The lattice parameter a and density given here for 10 crystals with the diamond structure are calculated values, obtained with PBEsol in VASP 6.6.1.

```
crystal  a (Å)  density (g/cm³)
Mn        4.89             6.25
Ni        5.00             6.23
V         5.21             4.80
P         5.38             2.65
Tc        5.48             7.85
As        6.01             4.58
Ta        6.01            11.06
Se        6.23             4.35
Cl        6.28             1.90
La        6.57             6.51
```

Within this set, the density gives no clear indication of the lattice parameter a.